For 13 point defects in crystals that contain titanium, the maximum gap near the Fermi level and maximum atomic spin moment were calculated with r2SCAN, using VASP 6.6.1, and are summarised in the table. All calculations were performed on structures relaxed with PBE.

| crystal | crystal structure | defect | max. gap near the Fermi level (eV) | max. spin moment of an atom (μB) |
|---|---|---|---|---|
| ZrHf2TiO8 | Pm | Cl-doped, cell of 24 atoms | 3.0 | 0.130 |
| Ba2TiSnO6 | Fm-3m | Ti-on-Ba antisite, cell of 30 atoms | 2.7 | 1.143 |
| BaTiO3 | C222_1 | O vacancy (site 5 of 5), cell of 29 atoms | 2.3 | 0.327 |
| TiSi3O8 | C2/m | H interstitial, cell of 37 atoms | 2.3 | 0.380 |
| TiO2 | Pnnm | 12.5% H, −1.5% biaxial strain in the (100) plane | 2.1 | 0.413 |
| HfTiO4 | P-42_1m | Hf vacancy, cell of 23 atoms | 2.0 | 0.829 |
| SrTiO3 | cubic perovskite | Ti-on-Sr antisite, cell of 40 atoms | 1.9 | 1.686 |
| Sr3Ti2O7 | I4/mmm | Ti vacancy, cell of 23 atoms | 1.4 | 0.728 |
| ZrTiPb2O6 | Pmm2 | P-doped, cell of 30 atoms | 1.1 | 0.306 |
| Ti2Pb4Sb2O13 | Imm2 | Sb vacancy, cell of 41 atoms | 0.9 | 0.524 |
| SrTi2PbO6 | P4mm | 25% Bi | 0.7 | 0.204 |
| HfTiS4 | Pc | S vacancy (site 3 of 4), cell of 23 atoms | 0.7 | 0.691 |
| TiSi5C6 | P3m1 | 5.56% B | 0.5 | 0.252 |

A clear connection between the maximum atomic spin moment and the maximum gap near the Fermi level is not apparent in these data. For the Ti-on-Sr antisite in SrTiO3, a maximum atomic spin moment of 1.686 μB is obtained, the largest in the table. The smallest, 0.130 μB, is obtained for Cl-doped ZrHf2TiO8.